# Crystals of space group Amm2 compared by density of states near the Fermi level, volume per atom and density

These 15 crystals of space group Amm2 are listed with their density of states near the Fermi level, volume per atom and density, which we calculated with optB88-vdW in SIESTA 5.4.2. No calculation is needed for the mean atomic mass, since the formula fixes it.

| crystal | DOS within 0.2 eV of the Fermi level (states/eV per atom) | mean atomic mass (u) | volume per atom (Å³) | density (g/cm³) |
|---|---|---|---|---|
| La2Hg3Pt3 | 0.508 | 183 | 22.303 | 13.633 |
| La2Ag3Pt3 | 0.481 | 148 | 21.365 | 11.529 |
| La2Cd3Pt3 | 0.572 | 150 | 22.779 | 10.937 |
| La2Zn3Pt3 | 0.508 | 132 | 20.247 | 10.859 |
| La2In3Pt3 | 0.484 | 151 | 23.595 | 10.623 |
| La2AuPt | 0.825 | 167 | 26.514 | 10.488 |
| TaReMoP3 | 0.441 | 93 | 15.097 | 10.193 |
| TaWMoP3 | 0.456 | 92 | 15.268 | 10.036 |
| CaGeSnPb5O2 | 0.300 | 130 | 25.325 | 8.520 |
| TaNbMoP3 | 0.350 | 77 | 15.709 | 8.152 |
| Y2Mg3Ag5 | 0.712 | 79 | 22.083 | 5.941 |
| Y2Mg3Cd5 | 0.559 | 81 | 24.004 | 5.623 |
| Y2Mg3Zn5 | 0.557 | 58 | 20.071 | 4.779 |
| TaNbS5 | 0.604 | 62 | 24.877 | 4.140 |
| CaMg5GeSnO2 | 0.122 | 38 | 17.130 | 3.732 |

Sort by density and the mean atomic mass mostly climbs along, though a few crystals step out of line. La2Ag3Pt3 breaks this: its density is higher than that of La2AuPt, 11.529 g/cm³ against 10.488 g/cm³, yet its mean atomic mass is lower, 148 u against 167 u.

Why is La2AuPt less dense than La2Ag3Pt3 when its atoms are heavier? Density is mean atomic mass over volume per atom. The volume per atom of La2AuPt is 26.514 Å³, against 21.365 Å³ for La2Ag3Pt3, and that more than cancels the extra mass. The mean density is 5.019 g/cm³ for the 4 crystals that contain magnesium and 9.919 g/cm³ for all the others.